### Calculated volume per atom and density of crystals of space group I4/mmm

This table gives calculated values of the volume per atom and density for 9 crystals of space group I4/mmm. The calculations were carried out with PET-OMat-S in UPET. Unlike the other columns, the mean atomic mass is not calculated but is fixed by the chemical formula.

| crystal | volume per atom (Å³) | density (g/cm³) | mean atomic mass (u) |
|---|---|---|---|
| Ag8Au | 17.85 | 10.955 | 117.8 |
| InAg3 | 19.05 | 9.555 | 109.6 |
| Ga2FeNi5N2 | 10.80 | 7.947 | 51.7 |
| Cr2Ga | 12.61 | 7.628 | 57.9 |
| Ni2Si | 10.94 | 7.361 | 48.5 |
| BaMnBiSb | 31.98 | 6.790 | 130.8 |
| Sr3Fe2O6 | 14.36 | 4.948 | 42.8 |
| Ca2LiLaTi4O12 | 11.78 | 4.295 | 30.5 |
| Si2C | 16.65 | 2.266 | 22.7 |

Crystals with a higher mean atomic mass tend to have a higher density as well, although the relation is not strict. Not every pair follows this rule. With 130.8 u against 51.7 u, BaMnBiSb has a higher mean atomic mass than Ga2FeNi5N2, but its density is lower: 6.790 g/cm³ compared with 7.947 g/cm³.

The atoms of BaMnBiSb occupy more room than those of Ga2FeNi5N2, at 31.98 Å³ against 10.80 Å³ per atom. This is why BaMnBiSb is less dense even though its atoms are heavier. Of all the entries, Si2C shows the lowest density and Ag8Au the highest, with values of 2.266 g/cm³ and 10.955 g/cm³ respectively. It should be kept in mind that such calculations do not establish whether each of these crystals can be synthesized. Some are known only as theoretical structures.